Using VASP at the PBEsol level, we have calculated the defect formation energy and density of states near the Fermi level of 6 gold vacancies, and the table below sets them side by side.

```
crystal   crystal structure                                                defect  defect formation energy (eV)  DOS within 0.4 eV of the Fermi level (states/eV per atom)
Au5Sn                   R32  Au vacancy (next to 9 Au and 3 Sn), cell of 23 atoms                          0.33                                                      0.291
Cu3Au                 P-6m2                          Au vacancy, cell of 35 atoms                          0.27                                                      0.309
SrAu5                P6/mmm            Au vacancy (6-fold site), cell of 35 atoms                          0.65                                                      0.346
Li3Au                 Fm-3m                          Au vacancy, cell of 31 atoms                          1.77                                                      0.347
Au3Pd                I4/mmm            Au vacancy (site 1 of 2), cell of 31 atoms                          1.13                                                      0.353
MnAlFeAu              F-43m                          Au vacancy, cell of 31 atoms                          1.36                                                      0.715
```

In the table, the Au vacancy in Li3Au has the highest defect formation energy and the Au vacancy in Cu3Au the lowest, with values of 1.77 eV and 0.27 eV respectively. In most cases, a crystal with a higher defect formation energy also has a higher density of states near the Fermi level, though this should be read as a tendency rather than a strict rule. Looking closely, the Au vacancy in Au5Sn and the Au vacancy in Cu3Au do not fit the pattern. The defect formation energy is 0.33 eV for the Au vacancy in Au5Sn and 0.27 eV for the Au vacancy in Cu3Au, while the density of states near the Fermi level is 0.291 states/eV per atom for the Au vacancy in Au5Sn and 0.309 states/eV per atom for the Au vacancy in Cu3Au, so the density of states near the Fermi level of the Au vacancy in Au5Sn is lower. All defects are taken to be neutral, and their energies are given for atoms exchanged with the pure elements.